# Mean nearest-neighbour distance and band gap across crystals of space group C2/c

The table below lists the mean nearest-neighbour distance and band gap of 16 crystals of space group C2/c, calculated with PBE in VASP. The mean atomic mass column needs no calculation, since it is fixed by the formula of each crystal.

| crystal | mean nearest-neighbour distance (Å) | band gap (eV) | mean atomic mass (u) |
|---|---|---|---|
| MgP2O6 | 1.58 | 5.5 | 20 |
| Li4B2O5 | 1.59 | 4.9 | 12 |
| AlTlH4 | 1.85 | 1.2 | 39 |
| CaAlF5 | 1.88 | 7.1 | 23 |
| VAg3O4 | 1.91 | 1.0 | 55 |
| Mg3Al2N4 | 1.99 | 2.7 | 20 |
| Mg3Ga2N4 | 2.03 | 1.4 | 30 |
| ScAuO3 | 2.03 | 1.0 | 58 |
| Ca3Al2N4 | 2.10 | 2.5 | 26 |
| Mg3Sc2N4 | 2.11 | 1.8 | 24 |
| Mg3In2N4 | 2.11 | 0.2 | 40 |
| Sc2AlN3 | 2.14 | 0.6 | 26 |
| Cs4SnO4 | 2.42 | 2.3 | 79 |
| Li5GeP3 | 2.45 | 0.0 | 22 |
| Zn2As3I | 2.54 | 0.9 | 80 |
| Cd2As3I | 2.64 | 0.7 | 96 |

The mean nearest-neighbour distance ranges from 1.58 Å for MgP2O6 to 2.64 Å for Cd2As3I. In this set, a larger mean nearest-neighbour distance generally comes with a smaller band gap, although the relation is not strict. The trend has exceptions. Cs4SnO4 has a larger mean nearest-neighbour distance than VAg3O4 (2.42 Å against 1.91 Å), yet its band gap, 2.3 eV, is larger than that of VAg3O4, 1.0 eV. Likewise, Ca3Al2N4 has a larger mean nearest-neighbour distance than AlTlH4 (2.10 Å and 1.85 Å), and yet the band gap is larger for Ca3Al2N4, with 2.5 eV as opposed to 1.2 eV for AlTlH4. Although the mean nearest-neighbour distance of CaAlF5 (1.88 Å) is close to that of VAg3O4 (1.91 Å), their band gap differs clearly, at 7.1 eV and 1.0 eV.